**Degree of spin polarisation near the Fermi level and density of states near the Fermi level, crystals that contain strontium**

Degree of spin polarisation near the Fermi level and density of states near the Fermi level were calculated for 8 crystals that contain strontium with PBE in SIESTA and are collected below. Geometry from a prior relaxation with PBEsol. Mean atomic mass is not a calculated result. It follows from the formula. Not all of these crystals are necessarily makeable. This type of calculation does not decide that, and some exist only on paper.

```
crystal    structure  degree of spin polarisation (%)  mean atomic mass (u)  DOS within 0.2 eV of the Fermi level (states/eV per atom)
SrCdRuO4        I4mm                            10.52                  52.2                                                      0.458
Sr2CrCoO6     P4/mmm                            17.66                  38.2                                                      0.576
Sr2RhO4       I4/mmm                            29.76                  48.9                                                      0.489
SrRuO3          Imma                            38.12                  47.3                                                      0.411
SrVBi2        I4/mmm                            62.68                 139.1                                                      0.474
Sr2RuPbO6     P4/mmm                            74.21                  58.0                                                      0.302
Sr2CrO4       I4/mmm                            96.13                  41.6                                                      0.367
Sr2CrWO6       Fm-3m                           100.00                  50.7                                                      0.149
```

Crystals with a higher degree of spin polarisation near the Fermi level mostly have a lower density of states near the Fermi level. Exception: Sr2RhO4 has the higher degree of spin polarisation near the Fermi level (29.76 % vs 10.52 % for SrCdRuO4), but its density of states near the Fermi level is higher (0.489 states/eV per atom vs 0.458 states/eV per atom). Of all entries, Sr2CrWO6 has the highest degree of spin polarisation near the Fermi level and SrCdRuO4 the lowest (100.00 % and 10.52 %).